**Films that contain silver: calculated ionisation energy, electron affinity and band gap**

The table below gives the ionisation energy, electron affinity and band gap for 10 films that contain silver, all of them calculated with PBE+D3(BJ) in CP2K. The structures used here had been relaxed with PBEsol in advance.

| crystal | crystal structure | film | ionisation energy (eV) | electron affinity (eV) | band gap (eV) |
|---|---|---|---|---|---|
| AgGaS2(110) | I-42d | 4.0 Å | 6.311 | 3.75 | 2.564 |
| Na3LiAgBr2Cl3(100) | Imm2 | 7.9 Å | 5.494 | 3.11 | 2.387 |
| LiAgF4(001) | P2_1/c | 4.0 Å | 8.449 | 6.77 | 1.681 |
| LiAgTe(110) | half-Heusler | 4.6 Å | 4.424 | 2.94 | 1.484 |
| AgBi2S3Br(010) | P2_1/m | 10.0 Å | 5.328 | 4.20 | 1.125 |
| CuAgBr2(11-20) | R3m | 8.1 Å | 5.278 | 4.26 | 1.013 |
| LaZnAgAs2(11-20) | P3m1 | 4.3 Å | 3.851 | 2.88 | 0.968 |
| KAgTe(100) | P4/nmm | 14.2 Å | 3.247 | 2.50 | 0.743 |
| Ag2O(111) | Pn-3m | 8.2 Å | 5.101 | 4.56 | 0.542 |
| AlInAg2Se4(100) | I-4 | 15.0 Å | 5.737 | 5.33 | 0.403 |

I observe a general tendency for the ionisation energy to be higher in crystals whose electron affinity is larger, with some exceptions. I find a departure from this tendency in Ag2O(111) and AgGaS2(110). The electron affinity is 4.56 eV for Ag2O(111) and 3.75 eV for AgGaS2(110), so it is larger for Ag2O(111), yet the ionisation energy of Ag2O(111), 5.101 eV, is lower than the 6.311 eV of AgGaS2(110).